**Calculated mean nearest-neighbour distance and formation energy for crystals that contain germanium**

Here, 14 crystals that contain germanium are listed with their mean nearest-neighbour distance and formation energy. Each value was computed with PET-OMat-S in UPET.

| crystal | structure | mean nearest-neighbour distance (Å) | formation energy (eV/atom) |
|---|---|---|---|
| GeC3 | Imm2 | 1.6442 | 0.64 |
| ZrSiGe2 | R3m | 2.4825 | 0.25 |
| Si3Ge6C | Cm | 2.2556 | 0.21 |
| SiGeSn2 | C2/m | 2.5531 | 0.10 |
| Ge3Sn2Te5 | C2/m | 3.0205 | −0.16 |
| CdCu2GeTe4 | I-42m | 2.6375 | −0.19 |
| W5Si9Ge | Fmm2 | 2.6128 | −0.28 |
| NiPdGe | P4/nmm | 2.4156 | −0.46 |
| Ni8Si3Ge | Pm | 2.3296 | −0.48 |
| LaAlGe | P4/nmm | 2.8921 | −0.50 |
| La2Zn3Ni2Pd2Ge3 | P-3m1 | 2.6984 | −0.52 |
| LaCoCuGe2 | I-4m2 | 2.5862 | −0.52 |
| PdPt5Si5Ge | Pm | 2.4548 | −0.54 |
| TiNiGe | Pnma | 2.4529 | −0.66 |

Knowing the mean nearest-neighbour distance of a crystal in this table does not help much to guess its formation energy. Of all crystals in the table, GeC3 has the highest formation energy, at 0.64 eV/atom. TiNiGe has the lowest formation energy, at −0.66 eV/atom. Of the crystals in the table, 4 contain nickel. Their mean formation energy is −0.53 eV/atom. The mean formation energy of all others is −0.10 eV/atom.